The table below lists the mean nearest-neighbour distance and formation energy of 8 crystals that contain tellurium, calculated with PBE+D3 in VASP 6.6.1. Unlike the other columns, the mean atomic mass requires no calculation, as it is fixed by the formula.

| crystal | mean atomic mass (u) | mean nearest-neighbour distance (Å) | formation energy (eV/atom) |
|---|---|---|---|
| Al4TeSe2S (P3m1) | 53.2 | 2.48 | -0.6370 |
| Al4Te2SeS (P3m1) | 59.3 | 2.52 | -0.5308 |
| Al3Te4 (Fd-3m) | 84.5 | 2.71 | -0.3204 |
| In4TeSeS2 (P3m1) | 91.2 | 2.66 | -0.4881 |
| Ga3Te4 (Fd-3m) | 102.8 | 2.73 | -0.1820 |
| Ga3InTe4 (P3m1) | 104.3 | 2.63 | -0.3427 |
| In3Te4 (Fd-3m) | 122.1 | 2.90 | -0.2493 |
| BiSbTe3 (R3m) | 142.7 | 3.08 | -0.1839 |

Of the crystals listed, Ga3Te4 has the highest formation energy (-0.1820 eV/atom) and Al4TeSe2S the lowest (-0.6370 eV/atom). Sorting the table by formation energy shows the mean nearest-neighbour distance generally increasing as well, with some exceptions.

Ga3Te4 and In3Te4 go against this tendency. Ga3Te4 has the higher formation energy (-0.1820 eV/atom against -0.2493 eV/atom), yet its mean nearest-neighbour distance is smaller (2.73 Å against 2.90 Å). The 3 crystals that contain sulfur have a mean formation energy of -0.5520 eV/atom, compared with -0.2557 eV/atom for the rest. No monotonic trend in the formation energy is seen when a single element is taken down its group: Al3Te4 -0.3204 eV/atom, Ga3Te4 -0.1820 eV/atom, In3Te4 -0.2493 eV/atom.